Calculated maximum atomic spin moment, work function and density of states near the Fermi level of films that contain aluminium

In the table, 10 films that contain aluminium are given with their maximum atomic spin moment, work function and density of states near the Fermi level, which were obtained from optB86b-vdW calculations in VASP. The crystal structures had been relaxed with PBEsol before these calculations.

\begin{tabular}{lrrrrr}
\hline
crystal & crystal structure & film & max. spin moment of an atom (μB) & work function (eV) & DOS within 0.2 eV of the Fermi level (states/eV per atom) \\
\hline
AlCo2Cu(001) & C2/c & 8.3 Å & 1.34 & 4.9 & 1.05 \\
AlFeCo2(010) & – & 8 Å, Al at the surface & 2.27 & 4.8 & 0.96 \\
Al2Co3Ag(001) & – & 12 Å, Ag at the surface & 1.30 & 4.7 & 0.94 \\
AlCo(001) & – & 12 Å, Al at the surface & 0.46 & 4.5 & 0.87 \\
MnAl2Co(110) & – & 8 Å, Al at the surface & 2.77 & 4.8 & 0.83 \\
MnAlGe(100) & P4/nmm & 3.8 Å & 2.80 & 4.6 & 0.82 \\
MnAlCoSn(110) & – & 8 Å, Sn at the surface & 2.35 & 4.4 & 0.71 \\
MnAl2FeGe2(100) & – & 8 Å, Fe at the surface & 2.18 & 4.7 & 0.63 \\
MnCrAl2Ge2(100) & – & 8 Å, Cr at the surface & 2.38 & 4.6 & 0.55 \\
HfMnAl2Ge2(100) & – & 8 Å, Hf at the surface & 2.14 & 3.7 & 0.53 \\
\hline
\end{tabular}

The density of states near the Fermi level of AlCo2Cu(001), 1.05 states/eV per atom, is the highest value in the table. At the other end, 0.53 states/eV per atom is obtained for HfMnAl2Ge2(100). Crystals with a higher density of states near the Fermi level tend to have a larger work function as well. This does not hold for every pair. AlCo(001) has a higher density of states near the Fermi level than MnAl2FeGe2(100) (0.87 states/eV per atom against 0.63 states/eV per atom), but a smaller work function (4.5 eV against 4.7 eV).